Density and volume per atom across a set of crystals that contain platinum

Using VASP at the PBE level, we computed the density and volume per atom of 13 crystals that contain platinum. The table collects these results. Mind that the mean atomic mass was not calculated in the same sense as the other columns: it is fixed by the chemical formula. It is common for PBE to give slightly larger volumes than measured, and correspondingly slightly low densities.

```
crystal	density (g/cm³)	mean atomic mass (u)	volume per atom (Å³)
Ga2PtF6 (Fm-3m)	6.0	49.8	13.78
Al10Ni4Pd4PtRu (Pm)	7.5	61.3	13.54
MgPtS3 (P4mm)	3.9	63.1	26.94
Be2Pt (P4/mmm)	8.9	71.0	13.24
PtSiGe3 (P-6m2)	7.7	88.2	19.13
Pd2PtSe6 (P-31m)	7.8	98.0	20.94
ScTl2PtN3 (P1)	9.9	98.7	16.57
Ni2Pt (P6_3/mmc)	13.5	104.2	12.85
Ca4Pt3 (Pm-3m)	6.3	106.5	27.92
PtTeSe3 (R32)	7.4	111.9	25.20
Pt2F (R3m)	16.2	136.4	13.96
Pt2As (P6/mmm)	15.1	155.0	17.00
Pt2Se (P4/nmm)	13.7	156.4	18.94
```

Crystals with a higher density mostly have a higher mean atomic mass as well, although this is a tendency rather than a strict rule. Compare Be2Pt with Ca4Pt3. Although Be2Pt has the higher density of the two (8.9 g/cm³ against 6.3 g/cm³), its mean atomic mass of 71.0 u is lower than the 106.5 u of Ca4Pt3. Ca4Pt3 ends up less dense than Be2Pt even with the heavier atoms. The volume per atom settles it: 27.92 Å³ for Ca4Pt3 against 13.24 Å³ for Be2Pt. Since density is just mean atomic mass divided by volume per atom, that difference in volume is the whole reason. Al10Ni4Pd4PtRu (7.5 g/cm³) and PtTeSe3 (7.4 g/cm³) are close in density, yet they stand well apart in mean atomic mass, at 61.3 u and 111.9 u. Of the crystals in the table, Pt2F has the highest density, 16.2 g/cm³, and MgPtS3 has the lowest, 3.9 g/cm³.